Effective electron mass, minimum direct gap and maximum zone-centre phonon frequency without LO shift of crystals that contain strontium

We calculated effective electron mass, minimum direct gap and maximum zone-centre phonon frequency without LO shift for 9 crystals that contain strontium with PBEsol, using VASP, and put the results in the table below.

```
crystal     structure  electron mass (mₑ)  minimum direct gap (eV)  max. phonon at Γ, no LO shift (cm⁻¹)
SrTe        rock salt                0.33                     2.31                                 119.6
SrLiHfBiO6      F-43m                0.36                     1.78                                 830.5
Sr2ZrPbO6       Fm-3m                0.38                     2.74                                 797.2
BaSrAsI           R3m                0.42                     1.26                                 146.1
SrTiO3           Imma                0.58                     1.91                                 819.6
Sr2I2O           Cmmm                0.65                     2.73                                 351.2
Sr2TaAlO6       Fm-3m                0.76                     3.59                                 858.6
SrWS4          I4_1/a                0.88                     1.14                                 474.2
Sr2CaMoO6        I4/m                0.95                     2.41                                 792.7
```

There's no obvious trend connecting maximum zone-centre phonon frequency without LO shift with effective electron mass in these data. The range of effective electron mass runs from 0.33 mₑ for SrTe up to 0.95 mₑ for Sr2CaMoO6. With maximum zone-centre phonon frequency without LO shift at 797.2 cm⁻¹ and 792.7 cm⁻¹, Sr2ZrPbO6 and Sr2CaMoO6 are practically twins there, but not in effective electron mass, where they have 0.38 mₑ and 0.95 mₑ.